### Calculated band gap, surface energy, mean nearest-neighbour distance and ionisation energy for films with (110) faces

The table lists band gap, surface energy, mean nearest-neighbour distance and ionisation energy for 15 films with (110) faces. We compute every value with r2SCAN, running the unnamed code.

```
crystal       crystal structure    film  band gap (eV)  surface energy (J/m²)  mean nearest-neighbour distance (Å)  ionisation energy (eV)
Na3Bi(110)                Fm-3m  10.8 Å            0.2                   0.37                               3.1605                    3.32
ScPdSb(110)        half-Heusler   4.4 Å            0.7                   1.24                               2.5829                    4.09
WSiO4(110)               I4_1md   8.7 Å            0.7                   0.59                               1.7322                    4.91
HgTe(110)           zinc blende   6.9 Å            1.0                   0.17                               2.7948                    5.08
InAgSe2(110)              I-42d   8.8 Å            1.4                   0.35                               2.5651                    5.90
GaN(110)            zinc blende   6.4 Å            2.0                   2.00                               1.8824                    5.96
TiO2(110)              P4_2/mnm  16.2 Å            2.0                   0.79                               1.8909                    7.60
CdS(110)            zinc blende   6.2 Å            2.2                   0.50                               2.4858                    6.11
ZnMoO4(110)                P2/c   7.2 Å            2.8                   0.67                               1.8039                    8.21
LuVO4(110)             I4_1/amd   5.0 Å            3.4                   0.93                               1.7870                    7.93
ZrO2(110)                P2_1/c   3.6 Å            4.3                   1.19                               1.9845                    6.71
LaTaO4(110)              Cmc2_1   7.6 Å            4.4                   1.04                               1.9810                    5.97
YPO4(110)              I4_1/amd   4.9 Å            5.1                   1.05                               1.6645                    7.64
SrCl2(110)             fluorite  17.1 Å            5.3                   0.33                               2.9742                    6.46
LiCl(110)             rock salt  14.3 Å            5.9                   0.39                               2.4523                    7.04
```

LiCl(110) has the largest band gap in the table, 5.9 eV, and Na3Bi(110) has the smallest, 0.2 eV. The table shows a clear tendency. Crystals whose ionisation energy is higher mostly have a band gap that is larger too.

TiO2(110) breaks this: its ionisation energy is 7.60 eV against 5.97 eV for LaTaO4(110), so it has the higher ionisation energy, yet its band gap of 2.0 eV is smaller than the 4.4 eV of LaTaO4(110). The same thing happens with ZnMoO4(110) and SrCl2(110). Going from SrCl2(110) to ZnMoO4(110), the ionisation energy rises from 6.46 eV to 8.21 eV, and still the band gap of ZnMoO4(110), at 2.8 eV, is smaller than the 5.3 eV of SrCl2(110). Compare InAgSe2(110) and LaTaO4(110). Their ionisation energy is nearly equal (5.90 eV and 5.97 eV), while their band gap is clearly apart (1.4 eV and 4.4 eV).